The density and mean nearest-neighbour distance given here for 13 crystals that contain yttrium are results of PET-OMAD-S calculations carried out with UPET. Unlike the other values, the mean atomic mass is obtained from the formula alone.

| crystal | structure | density (g/cm³) | mean nearest-neighbour distance (Å) | mean atomic mass (u) |
|---|---|---|---|---|
| YScInN3 | P3m1 | 6.37 | 2.31 | 48.5 |
| YNi2 | cubic Laves | 7.76 | 2.64 | 68.8 |
| NaY3TeSeS3 | P-6 | 2.92 | 2.62 | 65.8 |
| NaYAsBr | R3m | 4.18 | 2.88 | 66.7 |
| Y2GaN3 | P3m1 | 5.10 | 2.10 | 48.3 |
| Y4SbP3 | Pm-3m | 4.98 | 2.88 | 71.3 |
| YAl2Ge2 | P-3m1 | 4.71 | 2.61 | 57.6 |
| YSc3B2N6 | Cm | 3.15 | 1.68 | 27.5 |
| YTe | rock salt | 6.43 | 3.03 | 108.3 |
| YOs2Si2 | I4/mmm | 10.64 | 2.54 | 105.1 |
| YAlAsP | R3m | 3.47 | 2.48 | 55.4 |
| LaYAl2O6 | I-42m | 5.95 | 2.00 | 37.8 |
| Y3Mg2In | P-3m1 | 4.57 | 3.19 | 71.7 |

Y3Mg2In has the largest mean nearest-neighbour distance of the table, 3.19 Å, and YSc3B2N6 the smallest, 1.68 Å. Where the mean nearest-neighbour distance is larger, the mean atomic mass is usually higher too. An exception is NaYAsBr: its mean nearest-neighbour distance is larger than that of YOs2Si2 (2.88 Å against 2.54 Å), yet its mean atomic mass is lower (66.7 u against 105.1 u).